The table lists the density and mean nearest-neighbour distance of 12 crystals of space group C2/m, as calculated with SevenNet-0 in SevenNet 0.13.0. The mean atomic mass column is obtained from the formula alone, not from the calculations.

| crystal | density (g/cm³) | mean nearest-neighbour distance (Å) | mean atomic mass (u) |
|---|---|---|---|
| ScB2N3 | 3.289 | 1.57 | 18.1 |
| NaCrO2 | 4.120 | 2.14 | 26.7 |
| AlGa6N7 | 6.765 | 2.09 | 38.8 |
| V2Cd2O7 | 4.450 | 1.84 | 39.9 |
| YScGa6N8 | 6.402 | 2.10 | 41.5 |
| Al5NiCu4 | 5.413 | 2.44 | 44.8 |
| LaMg2TaO6 | 5.621 | 2.02 | 46.4 |
| AlBAs2 | 4.359 | 2.09 | 46.9 |
| Mo6C5 | 8.461 | 2.10 | 57.8 |
| Ba2BiSbO6 | 7.168 | 2.21 | 70.1 |
| BaBiO3 | 7.602 | 2.30 | 78.9 |
| Hf2TaNbRe2 | 14.824 | 2.82 | 167.2 |

The density of Hf2TaNbRe2, 14.824 g/cm³, is the highest value in the table. At the other end, 3.289 g/cm³ is obtained for ScB2N3. In general, the mean atomic mass is higher where the density is higher. AlGa6N7 and AlBAs2 go against this. Although the density of AlGa6N7 (6.765 g/cm³) is higher than that of AlBAs2 (4.359 g/cm³), a lower mean atomic mass is obtained for AlGa6N7: 38.8 u against 46.9 u. AlBAs2 is less dense than AlGa6N7 even though its atoms are heavier. This is because they take up more room, with a volume per atom of 17.9 Å³ against 9.5 Å³. Since density is the mean atomic mass divided by the volume per atom, the larger volume outweighs the heavier atoms.